Distance to the site's neighbours and change in volume per atom for a set of point defects in crystals that contain selenium

We used the unnamed code with PBEsol to calculate the distance to the site's neighbours and change in volume per atom of 11 point defects in crystals that contain selenium. The table shows the values.

```
crystal,crystal structure,defect,mean distance to neighbours (Å),change in volume (%)
Cu2ZnSnSe4,I-4,"Co-doped, cell of 40 atoms",2.30,-2.582
Zn2Cd5Se6S,R3m,6.67% Li,2.48,-1.244
Cd6SeS5,P3m1,"P-doped, cell of 48 atoms",2.49,-0.609
GaInCuAgSe4,I-4,"Hg-doped, cell of 32 atoms",2.64,-0.245
MnCdSe2,Cm,"Cl-doped, cell of 32 atoms",2.69,-0.218
Sn5Se7,C2/m,6.67% Bi,2.83,0.034
CdSe,wurtzite,"Hg-doped, cell of 36 atoms",2.65,0.148
InCuSe2,I-42d,"Cl-doped, cell of 32 atoms",2.68,1.059
AlGa2InSe6,R3,"Hg-doped, cell of 30 atoms",2.76,1.515
MgHgTeSe,R3m,25% Tl,2.91,2.083
TiSe,Pnma,25% Sn,2.98,12.498
```

The distance to the site's neighbours tends to be larger in crystals whose change in volume per atom is larger. Hg-doped CdSe and Cl-doped MnCdSe2 go against this tendency. The change in volume per atom of Hg-doped CdSe is larger (0.148 % against -0.218 %), yet its distance to the site's neighbours is smaller (2.65 Å against 2.69 Å).